Mean nearest-neighbour distance, density, longitudinal speed of sound and formation energy for a set of crystals of three elements

The table below lists the mean nearest-neighbour distance, density, longitudinal speed of sound and formation energy of 18 crystals of three elements. I calculate all values with SevenNet-0 in SevenNet.

```
crystal	mean nearest-neighbour distance (Å)	density (g/cm³)	longitudinal speed of sound (km/s)	formation energy (eV/atom)
ZrVSi4 (P2/c)	2.56	4.776	6.61	-0.4786
MgZn3Se4 (Pm-3m)	2.71	5.607	4.43	-0.6092
SnSiO4 (F-43m)	1.67	2.554	7.23	-2.0390
TiMoC (R3m)	2.11	6.777	6.45	-0.5382
AlCuPd2 (Pmmm)	2.60	8.940	4.76	-0.5527
CsGaCl3 (cubic perovskite)	2.83	3.608	3.54	-1.4709
LiTaO2 (P6_3/mmc)	2.14	9.354	5.04	-2.3275
SnPb2Se3 (P-3m1)	3.08	7.267	3.03	-0.5280
Co2CuRu (Cm)	2.51	9.822	4.84	0.1842
TiTaW2 (Heusler)	2.78	15.030	4.18	-0.2108
Co2PtSi6 (P-3m1)	2.30	6.353	5.47	-0.4753
SiCO4 (P2_1)	1.43	2.598	6.54	-1.8405
Zr3HfS8 (Amm2)	2.58	4.738	5.47	-1.3906
Li2SnTe3 (Cc)	2.74	4.362	2.45	-0.5933
CoNiCu2 (Imm2)	2.49	8.989	5.03	0.0934
CoPd3Si8 (Pm-3m)	2.36	5.365	5.34	-0.3344
ZrHfAl6 (Cmcm)	2.83	5.169	5.21	-0.4520
Ta3RuO8 (R-3)	2.03	9.846	5.68	-2.2401
```

- I see a tendency for the mean nearest-neighbour distance to be smaller in crystals whose longitudinal speed of sound is higher.
- ZrVSi4 and LiTaO2 go against this: ZrVSi4 has the higher longitudinal speed of sound (6.61 km/s against 5.04 km/s), yet its mean nearest-neighbour distance is larger, 2.56 Å against 2.14 Å.
- One more counterexample involves AlCuPd2 and ZrHfAl6. For AlCuPd2 the longitudinal speed of sound is 4.76 km/s, and for ZrHfAl6 it is 5.21 km/s, so ZrHfAl6 has the higher longitudinal speed of sound, but the mean nearest-neighbour distance of ZrHfAl6 (2.83 Å) is larger than that of AlCuPd2 (2.60 Å).
- Of the crystals in the table, 5 contain silicon. Their mean longitudinal speed of sound is 6.24 km/s, against 4.62 km/s for the others.
- Of all the crystals here, SnSiO4 comes out with the highest longitudinal speed of sound (7.23 km/s), while Li2SnTe3 has the lowest (2.45 km/s).
- TiMoC and SiCO4 have nearly the same longitudinal speed of sound, 6.45 km/s and 6.54 km/s, but their mean nearest-neighbour distance differs clearly: 2.11 Å against 1.43 Å.